Computed mean nearest-neighbour distance, band gap and formation energy for crystals that contain oxygen

The table below collects the mean nearest-neighbour distance, band gap and formation energy for 13 crystals that contain oxygen, computed with PBE in VASP. One column doesn't come from the calculations at all. The mean atomic mass follows directly from each formula.

```
crystal        structure  mean atomic mass (u)  mean nearest-neighbour distance (Å)  band gap (eV)  formation energy (eV/atom)
Mg2SiO4            P-3m1                 20.10                                 1.74          2.938                      −2.514
Ca3ZnO4            P-43m                 31.20                                 2.14          2.451                      −2.416
CuAgO       half-Heusler                 62.47                                 2.38          0.000                       0.213
TiGeO4             P-4m2                 30.75                                 1.86          1.921                      −2.165
NiAg2O4           I4_1/a                 48.35                                 1.91          0.000                      −0.236
Ba2RuPbO6         P4/mmm                 67.89                                 2.22          0.000                      −1.691
TaNb3O10              Pm                 44.26                                 1.86          2.562                      −2.702
LaAsO3            P2_1/m                 52.37                                 1.95          2.660                      −2.460
WO2               P2_1/c                 71.95                                 2.04          0.000                      −1.596
KScTaAlO6           P4mm                 38.80                                 2.04          2.087                      −2.757
HfSn3O8               C2                 55.22                                 1.95          2.557                      −1.804
CuBiO2              P3m1                 76.13                                 2.12          0.942                      −0.587
SrTiSnPbO6      P4_2/mmc                 55.74                                 2.16          2.474                      −2.245
```

- Nothing in the table has a formation energy above that of CuAgO, 0.213 eV/atom, or below that of KScTaAlO6, −2.757 eV/atom.
- As a rough rule in this table, a larger band gap goes along with a lower formation energy, with some exceptions.
- One exception is LaAsO3 against KScTaAlO6: LaAsO3 has the larger band gap (2.660 eV against 2.087 eV), yet its formation energy is higher, −2.460 eV/atom against −2.757 eV/atom.